The values in this table are work function, mean nearest-neighbour distance and density of states near the Fermi level for 7 films with (311) faces, calculated in GPAW at the PBEsol level.

```
crystal,crystal structure,film,work function (eV),mean nearest-neighbour distance (Å),DOS within 0.2 eV of the Fermi level (states/eV per atom)
Ta(311),bcc,5.4 Å,3.9,2.67,1.452
Pt(311),fcc,3.5 Å,5.5,2.64,1.817
Nb(311),bcc,4.5 Å,3.8,2.62,1.321
Rh(311),fcc,8.0 Å,4.9,2.61,1.718
Mo(311),bcc,6.6 Å,4.0,2.56,0.946
Cu(311),fcc,9.7 Å,4.6,2.48,0.327
AuGe2(311),fluorite,3.7 Å,4.8,2.44,0.390
```

In most cases, a crystal whose mean nearest-neighbour distance is larger also has a density of states near the Fermi level that is higher. The trend does not hold everywhere. Ta(311) has a larger mean nearest-neighbour distance than Pt(311) (2.67 Å vs. 2.64 Å), and still its density of states near the Fermi level (1.452 states/eV per atom) is lower than that of Pt(311) (1.817 states/eV per atom). Of all the entries, Ta(311) comes out with the largest mean nearest-neighbour distance (2.67 Å) and AuGe2(311) with the smallest (2.44 Å).